### Results for films that contain titanium, work function and density of states near the Fermi level

All 17 films that contain titanium in the table were run with PBEsol in GPAW 26.7.0, and the columns give work function and density of states near the Fermi level. All calculations start from structures already relaxed with r2SCAN.

| crystal | crystal structure | film | work function (eV) | DOS within 0.2 eV of the Fermi level (states/eV per atom) |
|---|---|---|---|---|
| HfTiSi2Ge2(110) | F222 | 10.7 Å | 4.077 | 0.470 |
| Ti3MoN2(010) | Imm2 | 8.3 Å | 3.611 | 0.871 |
| TiMoC2(10-10) | R-3m | 5.3 Å | 4.202 | 0.560 |
| TiTa2C3(001) | Immm | 4.7 Å | 4.306 | 0.685 |
| ZrTi2N3(10-10) | P-3m1 | 10.6 Å | 3.981 | 0.488 |
| Ti2Mo3(100) | C2/m | 6.3 Å | 3.437 | 1.299 |
| Ti2VN3(001) | I4/mmm | 18.8 Å | 3.266 | 0.533 |
| Hf2TiC3(001) | I4/mmm | 13.5 Å | 4.132 | 0.159 |
| HfTiSiGe(010) | P2_1/m | 5.5 Å | 4.016 | 0.426 |
| Ti2Ta3C5(110) | – | 8 Å, Ti at the surface | 3.712 | 0.354 |
| TiAu4(101) | I4/m | 6.7 Å | 4.861 | 0.714 |
| TiTaSi4(110) | F222 | 8.3 Å | 4.248 | 0.555 |
| ZrTi2(11-20) | P-6m2 | 4.7 Å | 3.576 | 1.539 |
| Ti3Sn(0001) | P6_3/mmc | 7.0 Å | 4.285 | 1.903 |
| Ti2NbWO8(001) | Immm | 6.8 Å | 4.702 | 0.923 |
| Ti6NO2(11-20) | P-31m | 5.1 Å | 3.401 | 1.366 |
| TiNbGe4(110) | F222 | 4.3 Å | 4.500 | 0.440 |

- Ti3Sn(0001) has the highest density of states near the Fermi level here (1.903 states/eV per atom), and Hf2TiC3(001) the lowest (0.159 states/eV per atom).
- In this table, density of states near the Fermi level and work function don't appear to be related in any clear way.
- Averaged over the 3 crystals that contain hafnium, the density of states near the Fermi level is 0.352 states/eV per atom, compared with 0.874 states/eV per atom for the rest.